# Crystals that contain sulfur: calculated band gaps

Using FLEUR at the WC level, I obtained the band gaps for 15 crystals that contain sulfur, as tabulated below. The structures used here had been relaxed beforehand with PBEsol, a different method. The column of mean atomic masses reflects only the composition given by each formula, not the calculations.

| crystal | structure | band gap (eV) | mean atomic mass (u) |
|---|---|---|---|
| K2Li2TeS | Imma | 2.62 | 42 |
| ScCuS2 | P3m1 | 0.77 | 43 |
| ZnS | P6_3mc | 2.09 | 49 |
| AlAgS2 | P3m1 | 1.80 | 50 |
| CdSnS2 | I4/mcm | 0.00 | 74 |
| MgPbS2 | P-4m2 | 0.88 | 74 |
| CuAg3S2 | Ibam | 0.70 | 75 |
| Ba2SO | R-3m | 1.91 | 81 |
| Sn3SeS2 | P-3m1 | 0.00 | 83 |
| Cd4TeS3 | P3m1 | 0.00 | 84 |
| Sn6TeSe2S3 | P2/m | 0.00 | 91 |
| Cd6TeSe3S2 | P31m | 0.69 | 92 |
| Sn4Se3S | P4/mmm | 0.00 | 93 |
| Cd2TeS | R-3m | 0.00 | 96 |
| Hg3SeS2 | P-3m1 | 0.00 | 124 |

The 4 crystals that contain tin have a mean band gap of 0.00 eV, against 1.04 eV for the rest. I observe a tendency for the band gap to decrease as the mean atomic mass increases, with some exceptions. Compare Cd6TeSe3S2 and CdSnS2. The mean atomic mass of Cd6TeSe3S2 is higher (92 u against 74 u), but its band gap is larger (0.69 eV against 0.00 eV), contrary to the tendency.

Measured band gaps are usually larger than those obtained with WC.